# Computed density of states near the Fermi level and substitution energy of some hafnium-doped crystals that contain aluminium

The table collects calculated density of states near the Fermi level and substitution energy for 6 hafnium-doped crystals that contain aluminium. The method was r2SCAN, and the program GPAW.

| crystal | crystal structure | defect | DOS within 0.4 eV of the Fermi level (states/eV per atom) | substitution energy (eV) |
|---|---|---|---|---|
| TiAlCu2 | Heusler | Hf-doped, cell of 32 atoms | 0.40 | −0.017 |
| TiAl6W | C2/m | Hf-doped, cell of 48 atoms | 0.25 | 0.290 |
| TaAl3 | Cmmm | Hf-doped, cell of 36 atoms | 0.45 | −0.308 |
| Nb3Al | Pm-3n | Hf-doped, cell of 32 atoms | 1.14 | 0.079 |
| TiAl3 | I4/mmm | Hf-doped, cell of 36 atoms | 0.40 | 0.143 |
| ZrAl3 | I4/mmm | Hf-doped, cell of 32 atoms | 0.24 | 0.380 |

No crystal in the table exceeds Hf-doped ZrAl3 in substitution energy, which reaches 0.380 eV there, and none falls below Hf-doped TaAl3, at −0.308 eV. By and large, the substitution energy falls as the density of states near the Fermi level rises in this table, so that a higher density of states near the Fermi level usually means a lower substitution energy. An exception is Hf-doped Nb3Al: its density of states near the Fermi level is higher than that of Hf-doped TiAlCu2 (1.14 states/eV per atom against 0.40 states/eV per atom), yet its substitution energy is higher (0.079 eV against −0.017 eV). All defects considered here are neutral. Their energies are given for atoms exchanged with the pure elements.